The table lists the gap between filled and empty levels and defect formation energy of 10 point defects in crystals that contain magnesium, calculated with PBEsol in ABINIT.

\begin{tabular}{lrrrr}
\hline
crystal & crystal structure & defect & gap between filled and empty levels (eV) & defect formation energy (eV) \\
\hline
MgAlInO4 & R3m & Mg-on-Al antisite, cell of 28 atoms & 0.0 & 3.1 \\
MgGa2O4 & Imma & O vacancy (next to 3 Ga and 1 Mg), cell of 27 atoms & 1.4 & 5.0 \\
MgCd5Se3S3 & Pm & S vacancy (site 3 of 3), cell of 23 atoms & 1.3 & 2.8 \\
MgZn2O3 & P-3m1 & Zn vacancy, +3\% biaxial strain in the (0001) plane, cell of 23 atoms & 0.0 & 4.7 \\
MgAl2S4 & Pnma & Al-on-Mg antisite, cell of 28 atoms & 0.0 & 2.3 \\
MgPb3Te2Se2 & R-3m & Pb vacancy (next to 6 Te), cell of 31 atoms & 0.0 & 1.8 \\
MgO & P4\_2/mnm & O vacancy, cell of 31 atoms & 2.0 & 0.8 \\
Mg2SiSnN4 & I-4 & Sn-on-Si antisite, cell of 32 atoms & 2.0 & 3.8 \\
MgSiO3 & C2/m & O vacancy (next to 1 Si), cell of 29 atoms & 3.3 & 5.8 \\
Mg2Al3GaO8 & Cm & O vacancy (site 2 of 8), cell of 27 atoms & 0.9 & 6.8 \\
\hline
\end{tabular}

Here the gap between filled and empty levels and the defect formation energy do not vary together in any recognizable way. All defects considered are neutral. Their energies are given for atoms exchanged with the pure elements.